## How crystals that contain rubidium compare: band gap, density, formation energy and mean nearest-neighbour distance

VASP 6.6.1 was used to compute the band gap, density, formation energy and mean nearest-neighbour distance of 7 crystals that contain rubidium with PBEsol. The table collects the results.

| crystal | band gap (eV) | density (g/cm³) | formation energy (eV/atom) | mean nearest-neighbour distance (Å) |
|---|---|---|---|---|
| RbIn6Ag4 (P-6m2) | 0.0 | 7.7 | -0.0930 | 2.936 |
| Rb2Pd3Te4 (Fddd) | 0.4 | 6.1 | -0.6140 | 2.872 |
| Rb3Ag3Bi2 (P-6m2) | 0.0 | 6.0 | 0.1512 | 3.124 |
| RbKTa2O6 (C2/m) | 3.6 | 6.0 | -2.7048 | 2.074 |
| Rb2KAuO (P4/mmm) | 0.2 | 4.5 | -0.6527 | 2.890 |
| Rb2KNbO8 (I-42m) | 2.8 | 3.7 | -1.4925 | 1.849 |
| Rb2KVF6 (Fm-3m) | 0.0 | 3.6 | -2.8807 | 2.231 |

There is a clear trend. A higher formation energy tends to come with a larger mean nearest-neighbour distance. A few crystals may break it. Rb2KNbO8 and Rb2KVF6 go against the trend. The formation energy is -1.4925 eV/atom for Rb2KNbO8 and -2.8807 eV/atom for Rb2KVF6. But the mean nearest-neighbour distance is 1.849 Å for Rb2KNbO8 and 2.231 Å for Rb2KVF6, so it is smaller for Rb2KNbO8. At the top for mean nearest-neighbour distance stands Rb3Ag3Bi2, with 3.124 Å. At the bottom stands Rb2KNbO8, with 1.849 Å.